**Calculated defect formation energy and density of states near the Fermi level of tellurium vacancies in crystals that contain tellurium**

Calculated values of the defect formation energy and density of states near the Fermi level for 8 tellurium vacancies in crystals that contain tellurium are summarized below. The calculations used PBEsol as implemented in Quantum ESPRESSO 7.5.

| crystal | crystal structure | defect | defect formation energy (eV) | DOS within 0.4 eV of the Fermi level (states/eV per atom) |
|---|---|---|---|---|
| GeSb2Te4 | R-3m | Te vacancy (next to 3 Sb and 3 Te), cell of 27 atoms | 0.73 | 0.5 |
| PtSnTe4 | P2/m | Te vacancy (next to 1 Pt and 2 Sn), cell of 23 atoms | 1.37 | 0.5 |
| PdPtTe2Se2 | P3m1 | Te vacancy (next to 3 Pd), cell of 23 atoms | 1.39 | 0.4 |
| PdTeSe | P3m1 | Te vacancy, cell of 26 atoms | 1.80 | 0.5 |
| PtTe | R-3m | Te vacancy, cell of 27 atoms | 2.38 | 0.5 |
| NbRe3Te4S4 | R3m | Te vacancy (next to 3 Re), cell of 23 atoms | 2.67 | 0.5 |
| CaMn2Te3 | P-3m1 | Te vacancy (next to 3 Ca and 3 Mn), cell of 23 atoms | 2.87 | 0.4 |
| Nb5Te4 | I4/m | Te vacancy, cell of 26 atoms | 3.20 | 0.7 |

For these crystals, knowing the density of states near the Fermi level says little about the defect formation energy. The highest defect formation energy in the table belongs to the Te vacancy in Nb5Te4 (3.20 eV), and the lowest to the Te vacancy in GeSb2Te4 (0.73 eV).

Only neutral defects are considered, and the pure elements serve as the source and sink for the exchanged atoms.